### Table of volume per atom, basal-plane thermal expansion coefficient at 300 K and entropy at 298 K for crystals that contain tin

Calculations with PBEsol in VASP 6.6.1 gave the volume per atom, basal-plane thermal expansion coefficient at 300 K and entropy at 298 K of 14 crystals that contain tin shown in the table.

| crystal | structure | volume per atom (Å³) | basal-plane thermal expansion coefficient at 300 K (×10⁻⁶/K) | entropy at 298 K (J/(K·mol of atoms)) |
|---|---|---|---|---|
| Si5Sn | P3m1 | 22.2 | 2.4 | 23.78 |
| Si3Sn | R3m | 23.3 | 3.8 | 25.31 |
| SiSn | P3m1 | 26.8 | 3.9 | 31.45 |
| SiGe2Sn | P-4m2 | 24.6 | 4.9 | 32.10 |
| V2Sn | I4/mmm | 15.4 | 7.9 | 28.43 |
| Ti2Sn | P6_3/mmc | 17.7 | 8.8 | 31.78 |
| KSnAs | P6_3mc | 31.0 | 10.6 | 42.71 |
| BaGaSnH | P3m1 | 23.1 | 11.1 | 32.89 |
| SrGaSnH | P3m1 | 21.3 | 12.2 | 31.72 |
| CaGaSnH | P3m1 | 19.6 | 14.8 | 30.45 |
| SnTe | R3m | 31.1 | 18.4 | 50.02 |
| PbSnS2 | R-3m | 24.7 | 22.4 | 43.12 |
| K2HgSnTe4 | I-42m | 33.1 | 31.6 | 49.82 |
| Rb2HgSnTe4 | I-42m | 35.2 | 32.7 | 52.02 |

Basal-plane thermal expansion coefficient at 300 K ranges from 2.4 ×10⁻⁶/K for Si5Sn to 32.7 ×10⁻⁶/K for Rb2HgSnTe4. Entropy at 298 K and basal-plane thermal expansion coefficient at 300 K tend to rise together across the table.

SiGe2Sn and CaGaSnH do not follow this tendency. The entropy at 298 K of SiGe2Sn is higher (32.10 J/(K·mol of atoms) vs. 30.45 J/(K·mol of atoms)), yet its basal-plane thermal expansion coefficient at 300 K is smaller than that of CaGaSnH (4.9 ×10⁻⁶/K vs. 14.8 ×10⁻⁶/K). In the series CaGaSnH 14.8 ×10⁻⁶/K, SrGaSnH 12.2 ×10⁻⁶/K, BaGaSnH 11.1 ×10⁻⁶/K, one element is replaced by the next heavier member of its group, and basal-plane thermal expansion coefficient at 300 K falls at each step. For the 3 entries that contain tellurium, the mean basal-plane thermal expansion coefficient at 300 K is 27.6 ×10⁻⁶/K. It is 9.3 ×10⁻⁶/K for all other entries.